Each row of the table is one of 9 crystals with the rock-salt structure. The columns give the lattice parameter a and density of states near the Fermi level from rSCAN calculations. GPAW 26.7.0 was used for all of them.

```
crystal	a (Å)	DOS within 0.2 eV of the Fermi level (states/eV per atom)
ZrC	4.6989	0.1
TaC	4.4576	0.3
SnC	4.7376	0.4
TaN	4.3918	0.4
TiN	4.2335	0.4
NbN	4.3954	0.5
CuTe	5.4598	0.5
VC	4.1480	0.5
InSb	6.0784	0.6
```

Compare the density of states near the Fermi level with the lattice parameter a. No clear pattern connects the two in this table. Consider the 3 crystals that contain nitrogen. Their lattice parameter a averages 4.3402 Å. For all other crystals, the average is 4.9300 Å.